Films that contain chlorine: surface energy and mean nearest-neighbour distance

Below are 16 films that contain chlorine. For each, the table gives surface energy and mean nearest-neighbour distance as calculated with PET-MAD-S 1.6 in UPET 0.3.1.

```
crystal,crystal structure,film,surface energy (J/m²),mean nearest-neighbour distance (Å)
CsCl(110),rock salt,9.7 Å,0.225,3.36
CsTlICl(110),P4mm,10.5 Å,0.101,3.17
BaCl2(001),Pnma,18.7 Å,0.325,3.09
NaCl(110),rock salt,11.9 Å,0.391,2.73
Y2Cl3(010),C2/m,5.8 Å,0.662,2.67
Cs2TiCl6(111),Fm-3m,17.6 Å,0.082,2.63
CaCdAsCl(11-20),P-6m2,9.3 Å,0.245,2.63
Cd2AsCl(11-20),P3m1,8.9 Å,0.199,2.56
Ca2NCl(11-20),R-3m,10.9 Å,1.046,2.44
Mg2AsCl(11-20),R3m,4.4 Å,0.340,2.44
Sr2ClF3(11-20),R3m,8.3 Å,0.546,2.43
CuBiSCl2(100),Cmcm,6.0 Å,0.421,2.43
Li2BrCl(11-20),P3m1,12.0 Å,0.208,2.36
LiCuBrCl(11-20),P3m1,3.9 Å,0.150,2.29
Li4NCl(11-20),R-3m,7.2 Å,0.571,2.01
KClO3(010),P2_1/m,8.4 Å,0.239,1.73
```

There is no clear link between mean nearest-neighbour distance and surface energy here. Mean nearest-neighbour distance ranges from 1.73 Å for KClO3(010) to 3.36 Å for CsCl(110). Compare Ca2NCl(11-20) with Sr2ClF3(11-20). Mean nearest-neighbour distance: 2.44 Å and 2.43 Å, nearly the same. Surface energy: 1.046 J/m² and 0.546 J/m², clearly different.